This exercise uses calculated data for 11 crystals that contain manganese. The table gives volume per atom, degree of spin polarisation near the Fermi level, net spin moment per atom and density of states near the Fermi level, obtained with r2SCAN in VASP.

| crystal | volume per atom (Å³) | degree of spin polarisation (%) | net moment per atom (μB) | DOS within 0.2 eV of the Fermi level (states/eV per atom) |
|---|---|---|---|---|
| MnCoPt6 (P4/mmm) | 14.8 | 1 | 1.021 | 0.72 |
| MnPtBi (P4_2/mmc) | 22.3 | 8 | 1.553 | 0.41 |
| MnFeBi (P-62m) | 18.7 | 29 | 2.158 | 0.63 |
| MnFeSb (P-62m) | 16.4 | 33 | 1.909 | 0.69 |
| Mn4Al5Co (P4/mmm) | 13.0 | 35 | 1.050 | 0.46 |
| Mn2Zn4FePt (Pmmm) | 13.8 | 40 | 1.232 | 0.43 |
| MnNiRhSn (F-43m) | 14.7 | 46 | 1.238 | 0.71 |
| MnCo3 (R-3m) | 11.5 | 50 | 2.265 | 0.59 |
| MnCoPdPt (Pmm2) | 14.1 | 56 | 1.696 | 0.68 |
| MnCo3Ni (R3m) | 11.4 | 59 | 1.966 | 0.70 |
| Mn2FeNiO6 (R3) | 9.6 | 93 | 1.200 | 0.23 |

A tendency appears when we sort by the degree of spin polarisation near the Fermi level. As the degree of spin polarisation near the Fermi level becomes higher, the volume per atom mostly becomes smaller. An exception to the trend: MnFeBi has a higher degree of spin polarisation near the Fermi level than MnCoPt6 (29 % against 1 %), but a larger volume per atom (18.7 Å³ against 14.8 Å³). Look at the column for the volume per atom. Its largest entry, 22.3 Å³, is that of MnPtBi. Its smallest entry, 9.6 Å³, is that of Mn2FeNiO6.